**A worked example: band gaps in crystals that contain germanium**

We calculated the band gaps of 6 crystals that contain germanium with DD-RSH-CAM+SOC, running the calculations in the unnamed plane-wave code. The table gathers the results. Before these calculations, the crystal structures had been relaxed with a different method, r2SCAN. The mean atomic mass was not calculated in the usual sense. You can get it from the formula alone.

\begin{tabular}{lrrr}
\hline
crystal & structure & mean atomic mass (u) & band gap (eV) \\
\hline
HfGeO4 & I4\_1/a & 52.52 & 7.71 \\
Ba2ZrGeO6 & Fm-3m & 53.45 & 6.93 \\
ZnGeO3 & R3c & 37.20 & 5.21 \\
SiGeSn2O8 & Cmmm & 38.84 & 5.05 \\
Ge3SnO8 & Immm & 38.72 & 4.84 \\
ZrTiGe2O8 & Immm & 34.36 & 4.32 \\
\hline
\end{tabular}

As a rough rule, crystals with a higher mean atomic mass also tend to have a larger band gap. Not every pair follows this rule. Ba2ZrGeO6 has a higher mean atomic mass than HfGeO4 (53.45 u against 52.52 u), yet its band gap is smaller: 6.93 eV against 7.71 eV. For band gap, the table runs from 4.32 eV for ZrTiGe2O8 up to 7.71 eV for HfGeO4. It is worth remembering that not all of these crystals may be possible to make. Calculations like these cannot tell us that, and some exist only on paper.